# Calculated Fermi velocity and density of states near the Fermi level of crystals of space group Pmm2

VASP 6.6.1 was used with TPSS to calculate the Fermi velocity and density of states near the Fermi level of the 16 crystals of space group Pmm2 tabulated below. The calculations use structures previously relaxed with a different method, PBEsol.

| crystal | mean Fermi velocity (×10⁵ m/s) | DOS within 0.2 eV of the Fermi level (states/eV per atom) |
|---|---|---|
| CsGaSeO | 3.325 | 0.17 |
| CsGaTeO | 9.235 | 0.18 |
| AlBAsN | 8.298 | 0.20 |
| GaInSbN | 7.672 | 0.28 |
| SnGeSiC | 8.338 | 0.28 |
| GeSn2C | 7.447 | 0.30 |
| VCuTeSe | 3.067 | 0.30 |
| ZnPbAsI | 3.946 | 0.31 |
| SiSn2C | 7.546 | 0.31 |
| VCuSeO | 2.928 | 0.52 |
| TiTaSi2 | 5.028 | 0.54 |
| TiNbSi2 | 4.684 | 0.57 |
| ZrVSiGe | 3.152 | 0.82 |
| MnCoNiPt | 2.859 | 0.86 |
| FeCo3 | 2.344 | 1.05 |
| CoNi2Pd | 2.239 | 1.35 |

Across the set, Fermi velocity ranges from 2.239 ×10⁵ m/s for CoNi2Pd to 9.235 ×10⁵ m/s for CsGaTeO. Sorting the table by Fermi velocity shows that the density of states near the Fermi level is mostly lower where the Fermi velocity is higher, though not in every case. One counter-example is SiSn2C, whose Fermi velocity of 7.546 ×10⁵ m/s is higher than the 3.325 ×10⁵ m/s of CsGaSeO. Even so, its density of states near the Fermi level is higher, at 0.31 states/eV per atom compared with 0.17 states/eV per atom. Averaged over the 3 entries that contain cobalt, the Fermi velocity is 2.481 ×10⁵ m/s, compared with 5.744 ×10⁵ m/s for the rest. Whether each of these crystals can be made is not shown by the calculations, and some of them exist only on paper.